Point defects in crystals that contain tantalum compared by distance to the site's neighbours and change in volume per atom

The table below lists the distance to the site's neighbours and change in volume per atom of 9 point defects in crystals that contain tantalum, all calculated with PET-MAD-S 1.6 in UPET 0.3.1.

```
crystal     crystal structure                      defect  mean distance to neighbours (Å)  change in volume (%)
TiTaAl4                  Imma  Sn-doped, cell of 24 atoms                            2.863                 2.031
TaMo                     Cmmm                      25% Mn                            2.756                -3.952
TiTaSi4                  F222                      25% Nb                            2.686                 0.232
Ta2Si                  I4/mcm  Pt-doped, cell of 24 atoms                            2.664                 1.655
Ta2Nb2AsP3               Pmm2                    8.33% Si                            2.573                 0.380
Ta3NbSi4C8               P3m1                      25% Sb                            2.455                 9.598
Ta2W3N5                 P-6m2  Nb-doped, cell of 40 atoms                            2.242                 0.365
Ta8N5                  P4/mmm                    12.5% Sb                            2.234                 3.329
TaC                 rock salt                     3.7% Al                            2.177                -0.452
```

No crystal here goes above the distance to the site's neighbours of Sn-doped TiTaAl4, which is 2.863 Å, or below that of TaC with 3.7% Al, which is 2.177 Å. Knowing the change in volume per atom of a crystal here tells you little about its distance to the site's neighbours.